### Crystals of space group C222: calculated mean nearest-neighbour distance, band gap and density

The table lists the mean nearest-neighbour distance, band gap and density of 9 crystals of space group C222, calculated with LDA in CP2K.

```json
[
  {"crystal": "GaInSb2", "mean nearest-neighbour distance (Å)": 2.864, "band gap (eV)": 0.0, "density (g/cm³)": 7.26},
  {"crystal": "ZrTi3Si8", "mean nearest-neighbour distance (Å)": 2.521, "band gap (eV)": 0.0, "density (g/cm³)": 4.49},
  {"crystal": "Y2Sc5AlN8", "mean nearest-neighbour distance (Å)": 2.206, "band gap (eV)": 0.0, "density (g/cm³)": 4.91},
  {"crystal": "SiSn", "mean nearest-neighbour distance (Å)": 2.650, "band gap (eV)": 0.0, "density (g/cm³)": 5.92},
  {"crystal": "Y2Sc5GaN8", "mean nearest-neighbour distance (Å)": 2.220, "band gap (eV)": 0.2, "density (g/cm³)": 5.24},
  {"crystal": "Y2Sc5InN8", "mean nearest-neighbour distance (Å)": 2.223, "band gap (eV)": 0.3, "density (g/cm³)": 5.50},
  {"crystal": "In6AsP5", "mean nearest-neighbour distance (Å)": 2.536, "band gap (eV)": 0.3, "density (g/cm³)": 5.02},
  {"crystal": "Al4Ga2As4PN", "mean nearest-neighbour distance (Å)": 2.220, "band gap (eV)": 0.4, "density (g/cm³)": 4.25},
  {"crystal": "TiGe2O6", "mean nearest-neighbour distance (Å)": 1.720, "band gap (eV)": 4.3, "density (g/cm³)": 3.15}
]
```

Most crystals with a larger mean nearest-neighbour distance also show a higher density. Compared with Y2Sc5GaN8, ZrTi3Si8 goes against the tendency. Its mean nearest-neighbour distance is larger (2.521 Å against 2.220 Å), but its density is lower (4.49 g/cm³ against 5.24 g/cm³). A similar exception appears for In6AsP5 relative to Y2Sc5InN8. Its mean nearest-neighbour distance is larger (2.536 Å against 2.223 Å), while its density is lower (5.02 g/cm³ against 5.50 g/cm³). Along the series Y2Sc5AlN8 4.91 g/cm³, Y2Sc5GaN8 5.24 g/cm³, Y2Sc5InN8 5.50 g/cm³, each step down the group raises the density. The mean density is 5.93 g/cm³ for the 3 crystals that contain indium and 4.66 g/cm³ for the others. Band gaps calculated with LDA are usually smaller than measured ones. Calculations of this kind do not show whether all of these crystals can be made. Some of them exist only on paper.